Computed density of states near the Fermi level and Fermi velocity for crystals of four elements

Below are 6 crystals of four elements. The columns give their density of states near the Fermi level and Fermi velocity. These values come from BLYP calculations in Quantum ESPRESSO. The geometry of each crystal was first relaxed with PBEsol. Mean atomic mass is taken from the formula. It is not part of the computed results.

| crystal | DOS within 0.2 eV of the Fermi level (states/eV per atom) | mean atomic mass (u) | mean Fermi velocity (×10⁵ m/s) |
|---|---|---|---|
| MnCrSeS (P3m1) | 1.799 | 54.5 | 1.346 |
| FeCoCuPd (Pmmm) | 0.809 | 71.2 | 2.896 |
| CdSiCS (P3m1) | 0.426 | 46.1 | 2.837 |
| CdSiTeC (P3m1) | 0.275 | 70.0 | 3.182 |
| GaInAsN (Pmm2) | 0.241 | 68.4 | 5.113 |
| TaNbAsP (Imm2) | 0.153 | 94.9 | 3.341 |

The highest density of states near the Fermi level belongs to MnCrSeS, with 1.799 states/eV per atom. The lowest belongs to TaNbAsP, with 0.153 states/eV per atom. The Fermi velocity mostly falls as the density of states near the Fermi level grows. A few crystals may break this pattern. FeCoCuPd and CdSiCS go against this tendency. FeCoCuPd has the higher density of states near the Fermi level, 0.809 states/eV per atom against 0.426 states/eV per atom. Yet its Fermi velocity is higher, 2.896 ×10⁵ m/s against 2.837 ×10⁵ m/s.